**Band gap and mean nearest-neighbour distance of crystals of four elements**

The 9 crystals of four elements in the table come with their band gap and mean nearest-neighbour distance. These are r2SCAN+D3(BJ) results from VASP. Note on the mass column: these values come from the formulas, not from the calculations.

```
crystal           band gap (eV)  mean atomic mass (u)  mean nearest-neighbour distance (Å)
ZnCdH4O4 (P2/m)             2.6                 24.58                                 1.21
H5C5N3O (P-1)               2.5                  8.79                                 1.15
GeSnSe2S2 (P1)              1.9                 68.90                                 2.31
CuBiSCl2 (Cmcm)             0.8                 75.10                                 2.54
GaB3As2N2 (Imm2)            0.5                 35.00                                 1.76
ScAuIN (R3m)                0.2                 95.71                                 2.49
Ta2W2Se7S (Pm)              0.0                109.54                                 2.53
NbW3Te6Se2 (Pm)             0.0                130.66                                 2.68
ReWSe2S2 (P3m1)             0.0                 98.69                                 2.44
```

In this table, the mean atomic mass tends to drop as the band gap rises. ZnCdH4O4 and H5C5N3O go against this tendency. ZnCdH4O4 has the larger band gap (2.6 eV against 2.5 eV), but its mean atomic mass is higher (24.58 u against 8.79 u). The mean band gap is 0.0 eV for the 3 crystals that contain tungsten. It is 1.4 eV for all other entries.